**Exercise: volume per atom, minimum direct gap and density for a set of crystals that contain titanium**

The values in the table were not taken from experiment but calculated with r2SCAN in the unnamed plane-wave code: they gave the volume per atom, minimum direct gap and density of 15 crystals that contain titanium.

```
crystal             volume per atom (Å³)  minimum direct gap (eV)  density (g/cm³)
TiSiC2 (Cm)                       11.696                    1.231            3.549
HfTiO4 (I4_1md)                   11.479                    2.928            7.000
NaTi2BiO6 (P4mm)                  12.639                    2.943            5.566
Sr2TiGeO6 (Fm-3m)                 11.434                    3.167            5.689
HfTiO4 (C2/m)                     12.682                    3.420            6.336
Ba2HfTiO6 (Amm2)                  13.905                    3.555            7.130
BaLa2TiO6 (R32)                   17.828                    2.618            5.207
HfTiO4 (I4_1/a)                   10.611                    3.837            7.573
Ti2Sn3O10 (Cmm2)                  11.421                    2.341            5.931
Zr3TiO8 (Pmm2)                    11.010                    3.196            5.650
TiSiO4 (P2_1/c)                    9.032                    1.911            4.288
Ti2CdGeO6 (R3)                    12.249                    1.931            5.108
BaCaTi2O6 (P4mm)                  12.212                    2.771            5.019
CaTi2PbTeO5 (Amm2)                17.202                    0.258            5.315
TiO2 (P4_2/mnm)                   10.401                    2.220            4.250
```

Sorting the crystals by volume per atom left their density values in no recognisable order. Density follows from two quantities: the mean atomic mass and the volume per atom. Dividing the first, in u, by the second, in Å³, and multiplying by 1.6605 gives the density in g/cm³.